**Results for crystals of space group Cmme: density and mean nearest-neighbour distance**

The table lists the density and mean nearest-neighbour distance of 10 crystals of space group Cmme, which we calculate with LDA in SIESTA. The formula alone gives the mean atomic mass, so this column is not a calculated result.

\begin{tabular}{lrrr}
\hline
crystal & density (g/cm³) & mean atomic mass (u) & mean nearest-neighbour distance (Å) \\
\hline
Fe2Ni & 9.052 & 56.79 & 2.3708 \\
WMo & 15.152 & 139.90 & 2.7062 \\
Al2CoCu & 6.247 & 44.11 & 2.4538 \\
Mg3CO & 2.455 & 20.18 & 2.1702 \\
Al2CuIr & 9.939 & 77.43 & 2.5196 \\
FeCoNiW & 13.237 & 89.33 & 2.4722 \\
Al2CuRu & 7.077 & 54.64 & 2.5123 \\
ScGeSbTe4 & 6.104 & 107.11 & 2.9100 \\
Cd3AsP & 6.229 & 88.63 & 2.6413 \\
Cd3BiAs & 7.817 & 124.23 & 2.7369 \\
\hline
\end{tabular}

The mean nearest-neighbour distance ranges from 2.1702 Å for Mg3CO to 2.9100 Å for ScGeSbTe4. As a tendency, the table pairs a higher mean atomic mass with a larger mean nearest-neighbour distance. The tendency does not hold for WMo and ScGeSbTe4. Although WMo has the higher mean atomic mass of the two, 139.90 u against 107.11 u, its mean nearest-neighbour distance of 2.7062 Å is smaller than the 2.9100 Å of ScGeSbTe4.

LDA typically underestimates volumes a little, so the densities it gives are slightly high.